# Calculated work function and density of states near the Fermi level for films with (110) faces

For 13 films with (110) faces, I give the work function and density of states near the Fermi level below. These are calculated values, obtained with r2SCAN as implemented in VASP. Before these calculations, all structures were relaxed with PBEsol.

```
crystal,crystal structure,film,work function (eV),DOS within 0.2 eV of the Fermi level (states/eV per atom)
AlIr(110),CsCl type,12.7 Å,5.062,0.26
LaMg2Ag4Pb(110),–,"10 Å, Pb at the surface",3.694,0.29
CuAu(110),P4/mmm,12.0 Å,4.882,0.32
W6C5(110),C2/m,13.1 Å,4.232,0.36
Li4Cd2AgHg(110),–,"9 Å, Hg at the surface",3.860,0.40
CuAu2Sn(110),P4mm,5.0 Å,4.732,0.48
ZnGaNi2(110),P4/mmm,8.1 Å,4.810,0.51
NiGe(110),Pnma,7.2 Å,4.549,0.52
LaIrP(110),I4_1md,4.4 Å,2.847,0.57
Mn2Fe5Co3(110),–,"10 Å, Mn at the surface",4.470,0.65
FeCo2Si(110),Heusler,3.9 Å,4.621,0.75
Fe(110),bcc,11.8 Å,5.016,0.81
IrRu(110),P4/mmm,9.5 Å,5.264,1.15
```

There is no evident trend connecting the density of states near the Fermi level with the work function in these data. For density of states near the Fermi level, the range runs from 0.26 states/eV per atom for AlIr(110) up to 1.15 states/eV per atom for IrRu(110). For the 3 entries that contain iron, the mean density of states near the Fermi level comes to 0.74 states/eV per atom. For the others it is 0.49 states/eV per atom.